This exercise uses calculated data for 16 crystals of space group R3. The table gives band gap and Poisson's ratio, obtained with r2SCAN in the unnamed code.

```
crystal      band gap (eV)  Poisson's ratio
PdPt3Te5Se3            0.0            0.370
Hg6Se5S                0.0            0.378
Cd6Se5S                1.2            0.368
Mg2Zn3CdO6             1.7            0.363
LaScFeBiO6             1.9            0.282
Zn6Se5S                2.0            0.303
LiTaNbAgO6             2.6            0.299
Sc2AlBiO6              2.9            0.323
LuScAlBiO6             3.0            0.303
Al3BiO6                3.2            0.281
Mg6Se5S                3.4            0.343
ScGa2InO6              3.6            0.319
AlGa3O6                4.2            0.292
LuAlGa2O6              4.3            0.302
ScAlGa2O6              4.8            0.298
Mg2SiGeO6              5.6            0.250
```

Look at the column for the Poisson's ratio. Its largest entry, 0.378, is that of Hg6Se5S. Its smallest entry, 0.250, is that of Mg2SiGeO6. Next we compare the band gap with the Poisson's ratio. Crystals with a larger band gap mostly have a lower Poisson's ratio.

An exception to the trend: ScGa2InO6 has a larger band gap than LaScFeBiO6 (3.6 eV against 1.9 eV), but a higher Poisson's ratio (0.319 against 0.282). Some crystals here contain selenium, namely 5 of them. Their Poisson's ratio averages 0.352. The rest average 0.301.